We used the unnamed code with PBEsol to calculate the degree of spin polarisation near the Fermi level, density of states near the Fermi level, maximum atomic spin moment and mean nearest-neighbour distance of 16 crystals of space group P4/nmm. The table shows the values.

| crystal | degree of spin polarisation (%) | DOS within 0.2 eV of the Fermi level (states/eV per atom) | max. spin moment of an atom (μB) | mean nearest-neighbour distance (Å) |
|---|---|---|---|---|
| LaCoSi | 37 | 0.5 | 0.360 | 2.54 |
| ZrRuN | 9 | 0.9 | 0.324 | 2.12 |
| TbCuAs2 | 86 | 2.0 | 5.920 | 2.65 |
| ThCo2Ge2 | 7 | 0.9 | 0.193 | 2.51 |
| SmClO | 100 | 2.4 | 4.971 | 2.54 |
| LaMnAs | 77 | 0.7 | 1.283 | 2.61 |
| LaCrBiO | 30 | 0.5 | 2.648 | 2.54 |
| YMnAl | 39 | 0.9 | 2.330 | 2.67 |
| CaMnBi2 | 11 | 0.6 | 3.548 | 3.01 |
| Fe2As | 73 | 1.0 | 2.165 | 2.36 |
| LaMnPO | 70 | 0.6 | 1.243 | 2.29 |
| MnAlGe | 46 | 0.6 | 1.803 | 2.51 |
| LaVBN | 31 | 0.8 | 0.261 | 1.96 |
| LiMnBi2 | 20 | 0.7 | 3.367 | 2.92 |
| ThCo2As2 | 6 | 0.4 | 0.728 | 2.49 |
| YMnSi | 39 | 0.8 | 1.877 | 2.56 |

The maximum atomic spin moment ranges from 0.193 μB for ThCo2Ge2 to 5.920 μB for TbCuAs2. The mean nearest-neighbour distance and the maximum atomic spin moment tend to rise together. An exception is LaCoSi. Its mean nearest-neighbour distance is larger than that of Fe2As (2.54 Å against 2.36 Å), but its maximum atomic spin moment is smaller: 0.360 μB against 2.165 μB.